Computed net spin moment per atom and lattice parameter a in crystals of space group P2/m that contain platinum

The following table gives the net spin moment per atom and lattice parameter a of 9 crystals of space group P2/m that contain platinum. Every value in it was calculated with PBEsol in GPAW.

| crystal | net moment per atom (μB) | a (Å) |
|---|---|---|
| Al7Co3Ni2Pt2 | 0.124 | 6.5098 |
| Al7Co5Pt2 | 0.172 | 6.4872 |
| VPtTe4 | 0.264 | 5.6758 |
| CoCuPt2 | 0.562 | 4.5373 |
| FeNiPt2 | 1.081 | 4.5327 |
| FeNiPdPt | 1.103 | 4.5097 |
| FeNiPtIr | 1.025 | 4.4760 |
| FeCo2Pt | 1.605 | 4.4126 |
| FeCoNiPt | 1.355 | 4.3590 |

At one end of the range in lattice parameter a stands Al7Co3Ni2Pt2 with 6.5098 Å, at the other FeCoNiPt with 4.3590 Å. As a rough rule, the larger the lattice parameter a, the smaller the net spin moment per atom, with some exceptions.

I would point to FeNiPt2 and FeNiPtIr as a case that goes against this. Although FeNiPt2 has the larger lattice parameter a (4.5327 Å, compared with 4.4760 Å), its net spin moment per atom (1.081 μB) is larger than that of FeNiPtIr (1.025 μB). The mean lattice parameter a is 4.4580 Å for the 5 crystals that contain iron and 5.8025 Å for all others.